Exercise: density and volume per atom of crystals that contain copper

Each row of the table is one of 14 crystals that contain copper. The columns give density and volume per atom, calculated with TM and the program VASP.

| crystal | density (g/cm³) | volume per atom (Å³) |
|---|---|---|
| Ga3CuAs2Se2 (P-4m2) | 5.475 | 22.008 |
| Ga2CuPSe2 (I-4m2) | 5.160 | 21.020 |
| Y3CuN (Pm-3m) | 5.444 | 21.001 |
| Zn2InCuS4 (I-42m) | 4.513 | 20.113 |
| Ga2CuPSeS (C222_1) | 4.786 | 19.951 |
| YCuO2 (P6_3/mmc) | 4.997 | 15.325 |
| SrCu2O2 (I4_1/amd) | 5.717 | 14.332 |
| NbCu2Pt (P4/mmm) | 12.196 | 14.129 |
| TiCu (P4/nmm) | 6.628 | 13.956 |
| AlCuRh2 (P4/mmm) | 9.539 | 12.896 |
| SmCuO3 (cubic perovskite) | 7.971 | 10.913 |
| YCuO3 (cubic perovskite) | 6.260 | 10.635 |
| LuCuO3 (cubic perovskite) | 9.093 | 10.465 |
| VCuO2 (P6_3/mmc) | 5.987 | 10.158 |

Look at the column for the volume per atom. Its largest entry, 22.008 Å³, is that of Ga3CuAs2Se2. Its smallest entry, 10.158 Å³, is that of VCuO2. There is a general trend between the volume per atom and the density. It is not strict, but a larger volume per atom mostly means a lower density. NbCu2Pt and VCuO2 run against this tendency. Although NbCu2Pt has the larger volume per atom (14.129 Å³, compared with 10.158 Å³ for VCuO2), its density of 12.196 g/cm³ is higher than the 5.987 g/cm³ of VCuO2. Compare NbCu2Pt with VCuO2. The atoms of NbCu2Pt take up more room, yet NbCu2Pt is the denser crystal. Its mean atomic mass is 104 u, while that of VCuO2 is 37 u. Since density is mass over volume per atom, the heavier atoms explain the result. Of the crystals in the table, 3 contain selenium. Their average volume per atom is 20.993 Å³. For the remaining crystals the average is 13.993 Å³.